**Summary of electron affinity and minimum direct gap for films with (110) faces**

The table below gives the calculated electron affinity and minimum direct gap of 8 films with (110) faces, obtained with optB88-vdW in SIESTA 5.4.2.

```json
[
  {"crystal": "LiCl(110)", "crystal structure": "rock salt", "film": "10.7 Å", "electron affinity (eV)": 1.50, "minimum direct gap (eV)": 5.194},
  {"crystal": "SiC(110)", "crystal structure": "zinc blende", "film": "12.3 Å, H-capped", "electron affinity (eV)": 3.33, "minimum direct gap (eV)": 1.991},
  {"crystal": "CdTe(110)", "crystal structure": "–", "film": "14 Å, Te at the surface", "electron affinity (eV)": 4.08, "minimum direct gap (eV)": 1.128},
  {"crystal": "Si(110)", "crystal structure": "diamond", "film": "11.5 Å, H-capped", "electron affinity (eV)": 3.82, "minimum direct gap (eV)": 1.115},
  {"crystal": "CdSnP2(110)", "crystal structure": "I-42d", "film": "8.3 Å", "electron affinity (eV)": 4.49, "minimum direct gap (eV)": 0.965},
  {"crystal": "Cd3Te2Se(110)", "crystal structure": "–", "film": "14 Å, Se at the surface", "electron affinity (eV)": 4.42, "minimum direct gap (eV)": 0.956},
  {"crystal": "Cd3Te2S(110)", "crystal structure": "–", "film": "14 Å, S at the surface", "electron affinity (eV)": 4.49, "minimum direct gap (eV)": 0.822},
  {"crystal": "ZrSnS4(110)", "crystal structure": "Imma", "film": "7.7 Å", "electron affinity (eV)": 5.49, "minimum direct gap (eV)": 0.702}
]
```

At the top end, ZrSnS4(110) reaches an electron affinity of 5.49 eV, and at the bottom end LiCl(110) has 1.50 eV. The electron affinity generally runs against the minimum direct gap: where one is larger, the other is usually smaller. Compare CdTe(110) and Si(110): 1.128 eV against 1.115 eV for the minimum direct gap, but 4.08 eV against 3.82 eV for the electron affinity, so the electron affinity of CdTe(110) is larger despite its larger minimum direct gap.